For 15 films that contain hydrogen, ionisation energy, surface energy, electron affinity and minimum direct gap were calculated with PBEsol using the unnamed code and are tabulated below.

```
crystal             crystal structure    film  ionisation energy (eV)  surface energy (J/m²)  electron affinity (eV)  minimum direct gap (eV)
ScZn2Te3H(11-20)                P-6m2   7.8 Å                    5.24                   0.21                     4.6                     0.69
Cd2H2BrClO2(11-20)               P3m1   9.2 Å                    6.82                   0.35                     4.2                     2.64
CdHClO(11-20)                  P6_3mc   7.3 Å                    7.19                   0.40                     4.2                     3.01
SrCdSnH2(11-20)                  P3m1  14.2 Å                    4.13                   0.60                     3.9                     0.66
HC2N3(110)                     Cmc2_1  11.6 Å                    6.60                   0.40                     3.6                     3.35
Cs2PtH3F3(110)                   Fmm2  12.4 Å                    5.49                   0.15                     3.0                     2.49
RbGaSbH(11-20)                   P3m1   8.7 Å                    4.21                   0.41                     2.8                     1.63
CaPbH4(100)                    Pmn2_1   5.4 Å                    3.43                   0.51                     2.6                     1.05
MgH2(001)                      rutile  13.5 Å                    5.29                   0.79                     2.1                     3.85
Li2HIO(001)                      Pnma   6.5 Å                    6.01                   0.20                     2.0                     4.02
LaH3(110)                       Fm-3m  11.7 Å                    2.46                   0.86                     1.9                     0.60
Li2HCl(10-10)                    R-3m   6.7 Å                    4.77                   0.43                     1.8                     2.96
Li4HN(110)                     I4_1/a   6.8 Å                    3.40                   0.85                     1.6                     1.88
LiH(110)                    rock salt  12.6 Å                    4.19                   0.81                     1.5                     2.69
NaHO(010)                      P2_1/m  11.8 Å                    3.97                   0.41                     1.4                     2.67
```

Where the surface energy is higher, the ionisation energy is mostly lower. The trend does not hold for MgH2(001) and NaHO(010). MgH2(001) has the higher surface energy, 0.79 J/m² against 0.41 J/m², but its ionisation energy is higher, 5.29 eV against 3.97 eV. LaH3(110) has the highest surface energy (0.86 J/m²), Cs2PtH3F3(110) the lowest surface energy (0.15 J/m²).